Maximum gap near the Fermi level and distance to the site's neighbours for a set of fluorine-doped crystals

We calculated the maximum gap near the Fermi level and distance to the site's neighbours of 11 fluorine-doped crystals. The method was r2SCAN+D3(BJ)-ATM, and the program was the unnamed code.

```
crystal    crystal structure                                                            defect  max. gap near the Fermi level (eV)  mean distance to neighbours (Å)
InGaZnO4                 R3m                                         F-doped, cell of 28 atoms                                1.46                            2.278
Ba2LaTaO6                R-3                                         F-doped, cell of 30 atoms                                4.26                            2.265
MgSb2O6             P4_2/mnm                                         F-doped, cell of 36 atoms                                1.79                            2.151
Si3GeO8                 Cmmm                                         F-doped, cell of 48 atoms                                4.02                            1.952
ThO2                  I4/mmm  F-doped, −2% biaxial strain in the (001) plane, cell of 24 atoms                                4.65                            2.467
KClO3                 P2_1/m                                         F-doped, cell of 40 atoms                                2.47                            2.020
SrTiO3      cubic perovskite                                         F-doped, cell of 40 atoms                                2.37                            2.062
ZnO                 wurtzite                                         F-doped, cell of 36 atoms                                1.15                            2.160
Ba2LaRuO6                P-1                                         F-doped, cell of 40 atoms                                0.83                            2.129
TiO2                P4_2/mnm                                         F-doped, cell of 24 atoms                                2.44                            2.138
KNbO3                   Amm2                                         F-doped, cell of 40 atoms                                2.06                            2.213
```

Of all crystals here, F-doped ThO2 has the largest maximum gap near the Fermi level. Its value is 4.65 eV. The smallest maximum gap near the Fermi level belongs to F-doped Ba2LaRuO6, with 0.83 eV. Knowing the maximum gap near the Fermi level of a crystal here does not tell us much about its distance to the site's neighbours.